The unnamed code was used to compute the maximum gap near the Fermi level and maximum shift of a host atom of 9 indium interstitials with r2SCAN. The table collects the results.

```
crystal,crystal structure,defect,max. gap near the Fermi level (eV),max. shift of a host atom (Å)
InGaZnO4,R3m,"In interstitial, +0.8% biaxial strain in the (0001) plane, cell of 29 atoms",0.9,2.63
GaIn3N4,P-43m,"In interstitial, cell of 33 atoms",0.5,2.18
In4PN3,P-43m,"In interstitial, cell of 33 atoms",0.8,2.14
RbInS2,I4/mcm,"In interstitial, cell of 33 atoms",1.5,1.39
Cs2InAgBr3Cl3,Fmm2,"In interstitial, cell of 31 atoms",0.7,1.12
ScInSi2O7,C2,"In interstitial, cell of 34 atoms",1.7,0.74
GaInO3,R-3,"In interstitial, cell of 41 atoms",1.8,0.56
Ga3InS6,R3,"In interstitial, cell of 31 atoms",0.5,0.55
AlGa2In3P6,P31m,"In interstitial, cell of 37 atoms",0.6,0.23
```

At the top for maximum shift of a host atom stands the In interstitial in InGaZnO4, with 2.63 Å. At the bottom stands the In interstitial in AlGa2In3P6, with 0.23 Å. Knowing the maximum gap near the Fermi level of a crystal in this table tells you little about its maximum shift of a host atom.